# The mean nearest-neighbour distance and formation energy of crystals that contain cobalt

This table gives calculated values of the mean nearest-neighbour distance and formation energy for 9 crystals that contain cobalt, with every calculation done in Quantum ESPRESSO 7.5 at the PBEsol level.

```
crystal	mean nearest-neighbour distance (Å)	formation energy (eV/atom)
HfCoNiSi2 (Cccm)	2.3456	-0.812
Al2CoCu (R3m)	2.4676	0.005
MnCo2 (CdI2 type)	2.4011	0.079
YCoNi4 (Cmmm)	2.4464	-0.256
Co3Ni2Si10 (Immm)	2.2817	-0.549
CrFeCo2N4 (Cm)	1.7849	-0.281
Co2NiSi6 (Immm)	2.2960	-0.557
Co3Pt2Re3 (P-6m2)	2.5794	-0.014
Al2Co2Cu (I4/mmm)	2.4610	-0.254
```

The two ends of the range of mean nearest-neighbour distance are Co3Pt2Re3, with the largest mean nearest-neighbour distance of 2.5794 Å, and CrFeCo2N4, with the smallest mean nearest-neighbour distance of 1.7849 Å. Crystals with a larger mean nearest-neighbour distance tend to have a higher formation energy as well, although this is a general tendency and not a strict rule. When HfCoNiSi2 and CrFeCo2N4 are compared, the tendency is reversed: HfCoNiSi2 has the larger mean nearest-neighbour distance, 2.3456 Å against 1.7849 Å, yet its formation energy is lower, −0.812 eV/atom against −0.281 eV/atom.